**Results table: density of states near the Fermi level, mean nearest-neighbour distance, surface energy and work function of films with (010) faces**

Calculated with r2SCAN in the unnamed code, the density of states near the Fermi level, mean nearest-neighbour distance, surface energy and work function of 12 films with (010) faces are collected in the table below.

\begin{tabular}{lrrrrrr}
\hline
crystal & crystal structure & film & DOS within 0.2 eV of the Fermi level (states/eV per atom) & mean nearest-neighbour distance (Å) & surface energy (J/m²) & work function (eV) \\
\hline
NiSb2(010) & Pnnm & 12.5 Å & 0.5 & 2.508 & 0.8 & 4.645 \\
NiPdSiGe(010) & Pmc2\_1 & 5.9 Å & 0.5 & 2.341 & 1.7 & 4.241 \\
HfVSi4(010) & Amm2 & 8.9 Å & 0.5 & 2.472 & 1.8 & 4.525 \\
Ni2Pd3PtSi3(010) & Amm2 & 15.8 Å & 0.3 & 2.342 & 2.0 & 4.677 \\
Ti3CoPd2Ge3(010) & Amm2 & 22.9 Å & 0.7 & 2.483 & 2.1 & 3.867 \\
NiPtSi2(010) & Pmc2\_1 & 5.9 Å & 0.6 & 2.299 & 2.2 & 4.769 \\
ZrTiSi2(010) & Pmn2\_1 & 13.5 Å & 0.5 & 2.512 & 2.5 & 2.524 \\
TiW(010) & Cmmm & 6.8 Å & 1.6 & 2.687 & 2.7 & 4.738 \\
TaW6(010) & Fmmm & 9.0 Å & 0.7 & 2.701 & 3.4 & 4.858 \\
TiW7(010) & Cmmm & 6.7 Å & 1.0 & 2.693 & 3.4 & 4.869 \\
ZrTa3C4(010) & P2\_1/m & 6.4 Å & 0.4 & 2.107 & 3.5 & 3.881 \\
ZrTaC2(010) & C2/m & 4.8 Å & 0.4 & 2.183 & 3.6 & 3.646 \\
\hline
\end{tabular}

Density of states near the Fermi level and mean nearest-neighbour distance tend to rise together here, with some exceptions. One exception: NiPtSi2(010) has the higher density of states near the Fermi level (0.6 states/eV per atom against 0.5 states/eV per atom for NiSb2(010)), yet its mean nearest-neighbour distance (2.299 Å) is smaller than that of NiSb2(010) (2.508 Å). At the top of the mean nearest-neighbour distance range sits TaW6(010) with 2.701 Å. At the bottom is ZrTa3C4(010) with 2.107 Å.